**Distance to the site's neighbours, change in volume per atom, maximum gap near the Fermi level and substitution energy for a set of niobium-doped crystals**

This table contains 8 niobium-doped crystals and their distance to the site's neighbours, change in volume per atom, maximum gap near the Fermi level and substitution energy, each calculated with rev-vdW-DF2 in VASP.

```
crystal	crystal structure	defect	mean distance to neighbours (Å)	change in volume (%)	max. gap near the Fermi level (eV)	substitution energy (eV)
WMo3Se8	Pmm2	Nb-doped, cell of 24 atoms	2.57	0.25	0.71	-0.5
W2TeSe3	P3m1	Nb-doped, cell of 24 atoms	2.59	0.38	0.66	-1.1
WMoSeS3	P3m1	Nb-doped, cell of 24 atoms	2.45	0.24	0.58	-0.9
WMoSe4	P-3m1	Nb-doped, cell of 36 atoms	2.58	0.33	0.55	-0.9
MoS2	P6_3/mmc	Nb-doped, cell of 24 atoms	2.44	0.29	0.53	-0.5
WMoTe2Se2	P-6m2	Nb-doped, cell of 24 atoms	2.60	-0.03	0.41	-1.3
WMoS4	P-6m2	Nb-doped, +1.6% biaxial strain in the (0001) plane, cell of 24 atoms	2.45	-1.03	0.32	-0.9
W2TeSeS2	P3m1	Nb-doped, cell of 24 atoms	2.60	0.64	0.22	-1.0
```

Crystals that contain tellurium, 3 in number, average a substitution energy of −1.1 eV. The rest average −0.7 eV. In most cases, a larger distance to the site's neighbours goes with a lower substitution energy. The tendency does not hold for Nb-doped WMo3Se8 and Nb-doped WMoSeS3. Although Nb-doped WMo3Se8 has the larger distance to the site's neighbours, 2.57 Å compared with 2.45 Å, its substitution energy of −0.5 eV is higher than the −0.9 eV of Nb-doped WMoSeS3.

The defects considered are neutral. Their energies are given relative to the pure elements as the source and sink of atoms.